Crystals that contain calcium: calculated formation energy and mean nearest-neighbour distance

I calculated the formation energy and mean nearest-neighbour distance of 13 crystals that contain calcium with MACE-MPA-0, using MACE 0.3.16, and collect the results in the table below. The mean atomic mass is given for reference and comes from the chemical formula, not from any calculation.

| crystal | mean atomic mass (u) | formation energy (eV/atom) | mean nearest-neighbour distance (Å) |
|---|---|---|---|
| CaGa5 (F-43m) | 64.8 | -0.216 | 2.942 |
| CaZrAu2Se4 (I-4m2) | 105.1 | -0.813 | 2.752 |
| CaGa2As2 (R-3m) | 65.9 | -0.646 | 2.596 |
| CaNi2As2 (I4/mmm) | 61.5 | -0.669 | 2.518 |
| Ca2Si2AsP2Cl3 (Cm) | 38.0 | -0.858 | 2.420 |
| Sr3CaPtO6 (R-3c) | 54.0 | -2.461 | 2.236 |
| BaCaZr2O6 (Imm2) | 45.6 | -3.360 | 2.202 |
| Ba2CaHf3O9 (Amm2) | 66.3 | -3.487 | 2.202 |
| Ba3CaTa2O9 (P-3m1) | 63.9 | -3.195 | 2.200 |
| CaTa3Pb2O9 (P4/mmm) | 76.1 | -2.470 | 2.173 |
| BaCa3Pd2O6 (C2) | 47.2 | -2.141 | 2.150 |
| CaEuTi2O6 (P4/mmm) | 38.4 | -3.260 | 2.117 |
| BaSrCaMgSn2O8 (P3m1) | 46.8 | -2.337 | 2.078 |

The calculated formation energy is lowest for Ba2CaHf3O9, with -3.487 eV/atom, and highest for CaGa5, with -0.216 eV/atom. I observe a general tendency for the mean nearest-neighbour distance to be larger in crystals whose formation energy is higher, with some exceptions. I find a departure from this tendency in BaSrCaMgSn2O8 and Ba2CaHf3O9. The formation energy is -2.337 eV/atom for BaSrCaMgSn2O8 and -3.487 eV/atom for Ba2CaHf3O9, so it is higher for BaSrCaMgSn2O8, yet the mean nearest-neighbour distance of BaSrCaMgSn2O8, 2.078 Å, is smaller than the 2.202 Å of Ba2CaHf3O9. A further exception is found for BaCa3Pd2O6 and BaCaZr2O6: BaCa3Pd2O6 has the higher formation energy (-2.141 eV/atom against -3.360 eV/atom), yet its mean nearest-neighbour distance of 2.150 Å is smaller than the 2.202 Å of BaCaZr2O6. Splitting the table, the 8 crystals that contain oxygen average -2.839 eV/atom in formation energy, while the others average -0.640 eV/atom.